Calculated net spin moment per atom, mean nearest-neighbour distance and work function for films that contain silver

We calculated net spin moment per atom, mean nearest-neighbour distance and work function for 15 films that contain silver. All values come from PBEsol calculations carried out in the unnamed plane-wave code.

| crystal | crystal structure | film | net moment per atom (μB) | mean nearest-neighbour distance (Å) | work function (eV) |
|---|---|---|---|---|---|
| Ni2Ag2Au(100) | – | 8 Å, Au at the surface | 0.11 | 2.55 | 5.1 |
| AlCoAgIr(110) | – | 8 Å, Ag at the surface | 0.25 | 2.50 | 4.9 |
| Al2CoAg(110) | P4/mmm | 6.0 Å | 0.09 | 2.51 | 4.8 |
| Ni4Ag3Au11(110) | – | 8 Å, Ni at the surface | 0.08 | 2.57 | 4.8 |
| Ni2Ag3(100) | – | 8 Å, Ag at the surface | 0.06 | 2.57 | 4.6 |
| Al2Co3Ag(001) | – | 12 Å, Ag at the surface | 0.35 | 2.44 | 4.6 |
| CoNiAg4Sn2(100) | – | 9 Å, Co at the surface | 0.15 | 2.70 | 4.6 |
| CoCu3Ag(100) | – | 7 Å, Ag at the surface | 0.32 | 2.46 | 4.6 |
| CoCu2Ag(11-20) | P3m1 | 3.9 Å | 0.45 | 2.42 | 4.5 |
| CrAg2O2(10-10) | – | 10 Å, Ag at the surface | 0.52 | 2.04 | 4.5 |
| Cr2CuAg3O4(10-10) | – | 10 Å, Cu at the surface | 0.54 | 2.01 | 4.4 |
| CoAg(11-20) | WC type | 8.0 Å | 0.84 | 2.44 | 4.3 |
| Fe2Ag3(001) | – | 10 Å, Fe at the surface | 1.22 | 2.72 | 4.2 |
| ZrTiAg(001) | – | 12 Å, Ti at the surface | 0.60 | 2.85 | 4.0 |
| Ba2CoAg2Se2O2(100) | I4/mmm | 8.1 Å | 0.25 | 2.35 | 3.7 |

On the whole, work function and net spin moment per atom move in opposite directions here: where the work function is larger, the net spin moment per atom is mostly smaller. The comparison of AlCoAgIr(110) with Ni2Ag3(100) runs against the tendency: the work function of AlCoAgIr(110) is larger (4.9 eV against 4.6 eV), whereas its net spin moment per atom is larger (0.25 μB against 0.06 μB).